For 19 crystals of space group Amm2 that contain germanium, formation energy and mean nearest-neighbour distance were calculated with PBEsol, using Quantum ESPRESSO 7.5.

```
crystal        formation energy (eV/atom)  mean nearest-neighbour distance (Å)
Zr2HfGeO8                           -2.99                               1.9604
HfTiGe2O6                           -2.36                               1.8967
ZnGeO3                              -1.57                               1.8045
ZrTi9Ge6                            -0.79                               2.5795
Ti3CoPd2Ge3                         -0.71                               2.4635
Ti2TaPd3Ge3                         -0.65                               2.5388
ZrHfCo4SiGe3                        -0.59                               2.3641
VMoSi3Ge                            -0.45                               2.5853
La2Zn6Ge2Sn                         -0.43                               2.6510
Ni2Pd4Ge3                           -0.43                               2.4656
ZrMoSi3Ge                           -0.42                               2.6902
V2Mo2Si5Ge3                         -0.42                               2.5770
TiNbGe2                             -0.41                               2.7050
TiTaGe2                             -0.37                               2.6978
ZnCdCu4Ge2Se8                       -0.32                               2.3991
SiGe7                                0.01                               2.4275
Ge7Sn                                0.03                               2.4791
Ge7C                                 0.33                               2.2346
Au2GeCO                              0.40                               2.0063
```

Between the mean nearest-neighbour distance and the formation energy of these crystals no clear connection appears. Au2GeCO has the highest formation energy in the table, 0.40 eV/atom, and Zr2HfGeO8 the lowest, -2.99 eV/atom. Averaged over the 3 crystals that contain hafnium, the formation energy is -1.98 eV/atom. The remaining crystals average -0.39 eV/atom.